## Calculated shear modulus, transverse speed of sound, density and maximum zone-centre phonon frequency without LO shift for crystals of space group C2/m that contain nitrogen

The table lists shear modulus, transverse speed of sound, density and maximum zone-centre phonon frequency without LO shift for 10 crystals of space group C2/m that contain nitrogen. All values were calculated at the PET-OMAD-S level with UPET 0.3.1.

```json
[
  {"crystal": "Ti6CN5", "shear modulus (GPa)": 178.9, "transverse speed of sound (km/s)": 5.7, "density (g/cm³)": 5.45, "max. phonon at Γ, no LO shift (cm⁻¹)": 697.8},
  {"crystal": "Zr5CN4", "shear modulus (GPa)": 138.8, "transverse speed of sound (km/s)": 4.4, "density (g/cm³)": 7.27, "max. phonon at Γ, no LO shift (cm⁻¹)": 595.9},
  {"crystal": "Nb6CN5", "shear modulus (GPa)": 138.5, "transverse speed of sound (km/s)": 4.1, "density (g/cm³)": 8.31, "max. phonon at Γ, no LO shift (cm⁻¹)": 744.1},
  {"crystal": "YSc6InN8", "shear modulus (GPa)": 137.6, "transverse speed of sound (km/s)": 5.2, "density (g/cm³)": 5.18, "max. phonon at Γ, no LO shift (cm⁻¹)": 635.5},
  {"crystal": "Sc5InN6", "shear modulus (GPa)": 135.6, "transverse speed of sound (km/s)": 5.1, "density (g/cm³)": 5.15, "max. phonon at Γ, no LO shift (cm⁻¹)": 639.4},
  {"crystal": "Hf8C3N3", "shear modulus (GPa)": 121.5, "transverse speed of sound (km/s)": 3.0, "density (g/cm³)": 13.27, "max. phonon at Γ, no LO shift (cm⁻¹)": 664.8},
  {"crystal": "YSc2Ga3N6", "shear modulus (GPa)": 113.4, "transverse speed of sound (km/s)": 4.4, "density (g/cm³)": 5.84, "max. phonon at Γ, no LO shift (cm⁻¹)": 628.9},
  {"crystal": "Ta2Nb2V3N7", "shear modulus (GPa)": 104.6, "transverse speed of sound (km/s)": 3.3, "density (g/cm³)": 9.73, "max. phonon at Γ, no LO shift (cm⁻¹)": 652.8},
  {"crystal": "Y6ScGaN8", "shear modulus (GPa)": 99.5, "transverse speed of sound (km/s)": 4.1, "density (g/cm³)": 5.93, "max. phonon at Γ, no LO shift (cm⁻¹)": 587.5},
  {"crystal": "Y6GaInN8", "shear modulus (GPa)": 75.4, "transverse speed of sound (km/s)": 3.4, "density (g/cm³)": 6.41, "max. phonon at Γ, no LO shift (cm⁻¹)": 581.5}
]
```

Crystals with a higher transverse speed of sound tend to have a lower density. Ti6CN5 departs from the tendency relative to Sc5InN6: transverse speed of sound 5.7 km/s against 5.1 km/s, density 5.45 g/cm³ against 5.15 g/cm³. Its density is thus higher although its transverse speed of sound is higher. The largest value of density belongs to Hf8C3N3 (13.27 g/cm³), the smallest to Sc5InN6 (5.15 g/cm³). The 4 crystals that contain scandium have a mean density of 5.53 g/cm³. For the others, the mean is 8.41 g/cm³.